**Point defects in crystals that contain gallium: maximum shift of a host atom, defect formation energy and density of states near the Fermi level**

Below you will find 10 point defects in crystals that contain gallium, each with its maximum shift of a host atom, defect formation energy and density of states near the Fermi level. These numbers were calculated, not measured: the method is PBE, and the program is VASP 6.6.1.

| crystal | crystal structure | defect | max. shift of a host atom (Å) | defect formation energy (eV) | DOS within 0.4 eV of the Fermi level (states/eV per atom) |
|---|---|---|---|---|---|
| Al5GaAs2N4 | P3m1 | N vacancy (site 3 of 4), cell of 35 atoms | 0.716 | 1.69 | 0.16 |
| AlGaSe3 | R-3 | Al interstitial, cell of 31 atoms | 0.613 | 0.23 | 0.20 |
| GaInSbP | P3m1 | O interstitial, cell of 37 atoms | 0.472 | −2.37 | 0.17 |
| AlGaAsN | P3m1 | As-on-Al antisite (1-fold site), cell of 32 atoms | 0.257 | 2.98 | 0.11 |
| AlGaIn2Sb4 | P3m1 | Sb-on-Ga antisite, cell of 32 atoms | 0.251 | 1.28 | 0.14 |
| GaB5PN5 | P3m1 | P vacancy, cell of 47 atoms | 0.222 | 2.03 | 0.07 |
| GaInAsN | R3m | Ga interstitial, −1% biaxial strain in the (0001) plane, cell of 29 atoms | 0.210 | 2.64 | 0.11 |
| Ga4In2As3N3 | P3m1 | As-on-In antisite (3-fold site), cell of 36 atoms | 0.178 | 2.06 | 0.17 |
| Ti2GaAs3 | P-6m2 | Ga vacancy, cell of 23 atoms | 0.070 | 0.24 | 0.47 |
| CaGa2GeTe | P6_3mc | Ge-on-Ga antisite (next to 1 Ga and 3 Te), cell of 30 atoms | 0.041 | 1.07 | 0.15 |

Of all the crystals in the table, the As-on-Al antisite in AlGaAsN has the highest defect formation energy, 2.98 eV, and the O interstitial in GaInSbP has the lowest, −2.37 eV. The defect formation energy and the density of states near the Fermi level tend to move in opposite directions: where the defect formation energy is higher, the density of states near the Fermi level is mostly lower. The trend is not followed by the As-on-In antisite in Ga4In2As3N3 and the Sb-on-Ga antisite in AlGaIn2Sb4. The defect formation energy of the As-on-In antisite in Ga4In2As3N3 is higher (2.06 eV, against 1.28 eV for the Sb-on-Ga antisite in AlGaIn2Sb4), while the density of states near the Fermi level of the As-on-In antisite in Ga4In2As3N3, at 0.17 states/eV per atom, is higher than the 0.14 states/eV per atom of the Sb-on-Ga antisite in AlGaIn2Sb4. The Ga vacancy in Ti2GaAs3 and the O interstitial in GaInSbP are another exception: the Ga vacancy in Ti2GaAs3 has the higher defect formation energy (0.24 eV against −2.37 eV), yet its density of states near the Fermi level is higher than that of the O interstitial in GaInSbP (0.47 states/eV per atom against 0.17 states/eV per atom). We can split the table into two groups: 5 crystals that contain nitrogen, with a mean defect formation energy of 2.28 eV, and the rest, with a mean of 0.09 eV.